The following table reports calculated Debye temperature and longitudinal speed of sound for 10 crystals of the ReO3 type. The calculations were made with PBEsol, and VASP 6.6.1 was used throughout.

```
crystal  elastic Debye temperature (K)  longitudinal speed of sound (km/s)
Au3N                               169                               3.393
WSe3                               249                               4.591
InF3                               381                               5.923
OsO3                               570                               7.425
ReO3                               591                               7.705
ScF3                               532                               7.714
WO3                                598                               7.771
AlF3                               755                               8.964
TcO3                               722                               9.153
MoO3                               716                               9.297
```

Crystals with a higher Debye temperature tend, on the whole, to have a higher longitudinal speed of sound as well. Compare AlF3 and MoO3: the Debye temperature is higher for AlF3 (755 K against 716 K), whereas the longitudinal speed of sound of AlF3 is lower (8.964 km/s against 9.297 km/s). This does not follow the tendency.

The mean longitudinal speed of sound is 8.270 km/s for the 5 crystals that contain oxygen, as against 6.117 km/s for the rest of the table. The values of longitudinal speed of sound lie between 3.393 km/s, found for Au3N, and 9.297 km/s, found for MoO3.